We start with a table of 14 point defects in crystals that contain hafnium. Its columns show the change in volume per atom, distance to the site's neighbours and density of states near the Fermi level, each calculated with VASP at the PBEsol level.

| crystal | crystal structure | defect | change in volume (%) | mean distance to neighbours (Å) | DOS within 0.4 eV of the Fermi level (states/eV per atom) |
|---|---|---|---|---|---|
| HfTi6N7 | I4/mmm | 14.3% S | 10.9 | 2.5700 | 0.38 |
| Zr3HfN4 | R-3m | Sn-doped, cell of 32 atoms | 1.4 | 2.3300 | 0.34 |
| HfNi2Si2 | I4/mmm | Al-doped, cell of 25 atoms | 1.4 | 2.4008 | 0.43 |
| ZrHf5N6 | P2/m | 16.7% C | 1.3 | 2.2505 | 0.27 |
| Hf4CN3 | Cmmm | 8.33% B | 1.2 | 2.2782 | 0.23 |
| Hf4Al3 | P6/mmm | 6.25% Y, +3% biaxial strain in the (0001) plane | 0.4 | 2.6953 | 0.53 |
| HfC | I4/mmm | O-doped, +0.5% biaxial strain in the (001) plane, cell of 32 atoms | −0.1 | 2.3552 | 0.17 |
| ZrHfC2 | R-3m | O-doped, cell of 28 atoms | −0.3 | 2.3619 | 0.16 |
| Hf2TiC3 | P-3m1 | Mn-doped, cell of 24 atoms | −1.1 | 2.1719 | 0.18 |
| ZrHfSi2 | Pmc2_1 | 12.5% W | −1.3 | 2.6875 | 0.33 |
| ZrHfCN | R3m | Ti-doped, cell of 28 atoms | −1.4 | 2.2516 | 0.25 |
| Hf4Co7Ge6 | Im-3m | 25% Ti | −1.6 | 2.7202 | 0.51 |
| HfZn2 | cubic Laves | Mo-doped, cell of 24 atoms | −1.9 | 2.9689 | 0.85 |
| HfN | rock salt | 25% Li | −4.4 | 2.2118 | 0.12 |

The density of states near the Fermi level and the distance to the site's neighbours tend to rise together in this table, although not without exception. Compare ZrHf5N6 with 16.7% C with O-doped ZrHfC2. Although ZrHf5N6 with 16.7% C has the higher density of states near the Fermi level of the two (0.27 states/eV per atom and 0.16 states/eV per atom), its distance to the site's neighbours of 2.2505 Å is smaller than the 2.3619 Å of O-doped ZrHfC2. We see this again for Ti-doped ZrHfCN and O-doped HfC. Here Ti-doped ZrHfCN has the higher density of states near the Fermi level, 0.25 states/eV per atom compared with 0.17 states/eV per atom for O-doped HfC. Even so, its distance to the site's neighbours is smaller, at 2.2516 Å as opposed to 2.3552 Å.